r2SCAN calculations in GPAW gave the density, elastic constant C44 and Fermi velocity listed here for 20 crystals of two elements.

```
crystal,density (g/cm³),C44 (GPa),mean Fermi velocity (×10⁵ m/s)
LiZn (CsCl type),4.212,50.94,11.205
LiAg (CsCl type),6.098,32.31,10.762
Li3In (Fm-3m),3.051,27.76,8.962
NbAs2 (I4/mmm),8.033,77.69,8.368
YGa3 (Cu3Au type),6.492,42.84,8.031
LiTl (Fd-3m),8.093,15.62,7.693
WB2 (P6/mmm),12.984,142.26,7.618
TaC (zinc blende),11.503,98.78,7.553
ScS (rock salt),3.616,38.48,7.493
HfB (rock salt),11.117,60.31,7.218
NiSi2 (fluorite),4.856,86.03,6.640
CoGe2 (fluorite),7.719,42.83,6.327
HfAl (P4/mmm),9.145,107.10,5.642
CuSe (zinc blende),5.854,18.29,5.365
HfIr (P4/mmm),17.776,73.80,5.177
WGe (WC type),13.409,198.97,5.136
NbRu3 (Cu3Au type),11.300,178.67,5.127
Ru3W (Cu3Au type),14.295,236.72,5.079
VIr (P4/mmm),14.684,152.06,4.505
TiZn3 (Cu3Au type),6.921,85.22,3.849
```

Of the crystals listed, Ru3W had the highest elastic constant C44, 236.72 GPa, and LiTl the lowest elastic constant C44, 15.62 GPa. Where the density was higher, the elastic constant C44 was mostly higher too.

LiTl and LiZn did not fit the tendency. LiTl had the higher density, 8.093 g/cm³ against 4.212 g/cm³, and still the lower elastic constant C44, 15.62 GPa against 50.94 GPa. A further case was recorded for HfIr and NbRu3. Of the two, HfIr had the higher density, at 17.776 g/cm³ against 11.300 g/cm³. Its elastic constant C44, however, was lower: 73.80 GPa for HfIr against 178.67 GPa for NbRu3. With a density of 11.117 g/cm³, HfB was close to NbRu3 at 11.300 g/cm³. In elastic constant C44, however, the two stood apart, at 60.31 GPa and 178.67 GPa. Crystals that contain tungsten, 3 in all, averaged 192.65 GPa in elastic constant C44, against 69.93 GPa for the remaining ones.